The band gaps of 8 crystals of space group R3m were calculated with PBEsol. The program was FLEUR MaX-R8.1. The results are in the table. The mean atomic mass needs no calculation of the crystal. The formula is enough.

| crystal | band gap (eV) | mean atomic mass (u) |
|---|---|---|
| ZnAlGaO4 | 1.9 | 32.3 |
| ZrHfCN | 0.0 | 73.9 |
| AgAu3Pb4 | 0.0 | 190.9 |
| MgHgSe2 | 0.2 | 95.7 |
| ScInCdO4 | 1.3 | 48.0 |
| Al2SbAs | 0.4 | 62.7 |
| ScGaN2 | 2.1 | 35.7 |
| AlIn3Sb3P | 0.2 | 96.0 |

There is a trend. A larger band gap tends to go with a lower mean atomic mass. The trend fails for AlIn3Sb3P and ZrHfCN. Their band gap values are 0.2 eV and 0.0 eV. Their mean atomic mass values are 96.0 u and 73.9 u. The mean atomic mass of AlIn3Sb3P is higher, although its band gap is larger.